**Computed effective hole mass and band gap for crystals that contain tin**

The table lists the calculated effective hole mass and band gap of 10 crystals that contain tin, obtained with SCAN in VASP. Structural relaxation was carried out beforehand with PBEsol. Unlike the other columns, the mean atomic mass follows directly from the formula.

\begin{tabular}{lrrr}
\hline
crystal & mean atomic mass (u) & hole mass (mₑ) & band gap (eV) \\
\hline
Si5Ge2Sn (Cm) & 50.55 & 0.166 & 0.52 \\
ZrHf2Sn3N8 (C2/m) & 65.46 & 0.419 & 0.49 \\
Rb2CaSnBrCl5 (Amm2) & 58.69 & 0.447 & 2.82 \\
Si5SnC6 (P3m1) & 27.60 & 0.596 & 0.99 \\
HfSnPb2O6 (P4mm) & 80.76 & 0.679 & 2.77 \\
TiSnPb2O6 (P4mm) & 67.70 & 0.684 & 2.06 \\
HfSnPb2O6 (I4mm) & 80.76 & 0.692 & 2.73 \\
LiSn2BiO6 (R3) & 54.93 & 1.775 & 2.42 \\
HfSn3O8 (P2) & 55.22 & 2.422 & 2.83 \\
GeSnO4 (P6\_3) & 42.56 & 3.211 & 3.00 \\
\hline
\end{tabular}

Where the band gap is larger, the effective hole mass is mostly larger as well. One exception is Rb2CaSnBrCl5, whose band gap (2.82 eV) is larger than that of TiSnPb2O6 (2.06 eV) while its effective hole mass (0.447 mₑ) is smaller than that of TiSnPb2O6 (0.684 mₑ).

The band gap ranges from 0.49 eV for ZrHf2Sn3N8 to 3.00 eV for GeSnO4. Nearly equal band gap does not imply similar effective hole mass: Rb2CaSnBrCl5 and HfSn3O8 have 2.82 eV and 2.83 eV, but 0.447 mₑ and 2.422 mₑ.